For 8 crystals that contain calcium, the band gaps given here were computed at the LDA level using SIESTA. Unlike the other columns, the mean atomic mass is obtained from the formula rather than from the calculations.

| crystal | mean atomic mass (u) | band gap (eV) |
|---|---|---|
| CaMoPb2O6 (Fm-3m) | 64.6 | 1.6 |
| CaTiO3 (cubic perovskite) | 27.2 | 1.8 |
| Ca4Te3Se (Pm-3m) | 77.8 | 1.5 |
| Ba2CaMoO6 (Fm-3m) | 50.7 | 2.0 |
| CaCN2 (R-3m) | 20.0 | 3.5 |
| SrCaZrTiO6 (P-42c) | 36.3 | 2.8 |
| CaInAs (P6_3/mmc) | 76.6 | 0.0 |
| CaMgF4 (P4/mmm) | 23.4 | 6.3 |

There is a general tendency for the mean atomic mass to decrease as the band gap increases, with some departures from it. The trend does not hold for Ca4Te3Se and CaInAs. Although the band gap of Ca4Te3Se is larger (1.5 eV compared with 0.0 eV), its mean atomic mass of 77.8 u is higher than the 76.6 u of CaInAs. The band gap is largest for CaMgF4 and smallest for CaInAs, with values of 6.3 eV and 0.0 eV respectively.